**Overview of maximum shift of a host atom and outward shift of the neighbours in point defects in crystals that contain aluminium**

The following 9 point defects in crystals that contain aluminium were calculated with PBEsol in VASP 6.6.1. The table gives their maximum shift of a host atom and outward shift of the neighbours.

```
crystal,crystal structure,defect,max. shift of a host atom (Å),mean outward shift of neighbours (Å)
Al5As4P,R3m,"P vacancy, cell of 39 atoms",0.55,-0.175
Al2Ga4SbP5,Cm,"Sb-on-Ga antisite (site 2 of 4), cell of 24 atoms",0.44,0.216
CeAl2,cubic Laves,"Ce-on-Al antisite, cell of 24 atoms",0.15,0.137
VAl,WC type,"V vacancy, cell of 35 atoms",0.15,0.046
Al5GaSb6,Pm,"Ga-on-Sb antisite (site 3 of 6), cell of 24 atoms",0.13,-0.114
Al2Ru,Fddd,"Ru vacancy, cell of 23 atoms",0.07,-0.011
AlGa3As2P2,P3m1,"P-on-Ga antisite (next to 4 As), cell of 32 atoms",0.05,0.033
TiTa3Al2C2,P3m1,"Al-on-Ta antisite (site 1 of 3), cell of 32 atoms",0.04,0.003
AlPtMo6,Pm-3,"Al-on-Pt antisite, cell of 32 atoms",0.01,-0.007
```

At 0.216 Å, the outward shift of the neighbours of the Sb-on-Ga antisite in Al2Ga4SbP5 is the largest in the set. The outward shift of the neighbours of the P vacancy in Al5As4P, -0.175 Å, is the smallest. Sorting by maximum shift of a host atom does not produce any recognizable order in the outward shift of the neighbours.